This table summarizes defect formation energy, outward shift of the neighbours and maximum shift of a host atom of 9 point defects in crystals that contain copper, as computed at the PET-OMat-S level with UPET 0.3.1.

| crystal | crystal structure | defect | defect formation energy (eV) | mean outward shift of neighbours (Å) | max. shift of a host atom (Å) |
|---|---|---|---|---|---|
| InCuSe2 | P3m1 | Se vacancy (next to 1 Cu and 3 In), cell of 35 atoms | 1.6 | -0.234 | 0.48 |
| MgCuP | Pnma | P vacancy, cell of 23 atoms | 2.2 | -0.058 | 0.15 |
| AlCu | P-1 | Al vacancy (next to 3 Al and 8 Cu), cell of 29 atoms | 1.5 | -0.032 | 0.22 |
| AlCoCu2 | R-3m | Cu vacancy, cell of 35 atoms | 1.1 | -0.028 | 0.05 |
| Al3CuPt | P3m1 | Al vacancy (next to 6 Al, 3 Cu and 2 Pt), +2% biaxial strain in the (0001) plane, cell of 44 atoms | 1.7 | -0.025 | 0.15 |
| Mg2Cu3Au | R-3m | Cu vacancy, −0.75% biaxial strain in the (0001) plane, cell of 23 atoms | 0.7 | -0.023 | 0.08 |
| NbCuPd6 | P4/mmm | Cu-on-Nb antisite, cell of 32 atoms | 1.9 | 0.004 | 0.01 |
| GaCuO2 | P6_3/mmc | Cu-on-Ga antisite, cell of 32 atoms | 3.1 | 0.040 | 0.04 |
| Cu3Au | Cu3Au type | Au-on-Cu antisite, cell of 32 atoms | 0.1 | 0.055 | 0.08 |

The data show a tendency for outward shift of the neighbours to be smaller where maximum shift of a host atom is larger. For the Au-on-Cu antisite in Cu3Au and the Cu-on-Nb antisite in NbCuPd6, the trend is reversed: 0.08 Å against 0.01 Å in maximum shift of a host atom, but 0.055 Å against 0.004 Å in outward shift of the neighbours, so the outward shift of the neighbours of the Au-on-Cu antisite in Cu3Au is larger. With 0.055 Å, the outward shift of the neighbours of the Au-on-Cu antisite in Cu3Au is the largest in the set. At the other end, the Se vacancy in InCuSe2 has -0.234 Å.

The defects considered are neutral. Their energies are given for atoms exchanged with the pure elements.